### Density and volume per atom of crystals of two elements

In the following table, 9 crystals of two elements are compared by their density and volume per atom. These values come from calculations with PBE in VASP 6.6.1. The mean atomic mass in the table is not a result of the calculations. It follows directly from the formula of each crystal.

| crystal | structure | density (g/cm³) | mean atomic mass (u) | volume per atom (Å³) |
|---|---|---|---|---|
| TaCd3 | Cu3Au type | 10.8 | 129.5 | 19.88 |
| Cd3Te5 | P-43m | 5.2 | 121.9 | 38.96 |
| Mo3N | Cu3Au type | 9.1 | 75.5 | 13.76 |
| ZrV3 | Cu3Au type | 6.3 | 61.0 | 16.20 |
| VS | R-3m | 5.0 | 41.5 | 13.90 |
| AlP7 | P-43m | 2.5 | 30.5 | 20.08 |
| Si4P | I4/mmm | 2.8 | 28.7 | 16.88 |
| Mg7Cl | Fm-3m | 1.8 | 25.7 | 23.26 |
| MnB6 | C2/m | 3.8 | 17.1 | 7.43 |

When the crystals are compared, those with a higher density usually also show a higher mean atomic mass, though there may be exceptions. An exception is MnB6: its density is higher than that of AlP7 (3.8 g/cm³ against 2.5 g/cm³), yet its mean atomic mass is lower (17.1 u against 30.5 u). It may seem surprising that AlP7 is less dense than MnB6 while having the heavier atoms. The explanation is the volume per atom, which is 20.08 Å³ for AlP7 and 7.43 Å³ for MnB6. Density is the mean atomic mass divided by this volume, and the larger volume outweighs the higher mass.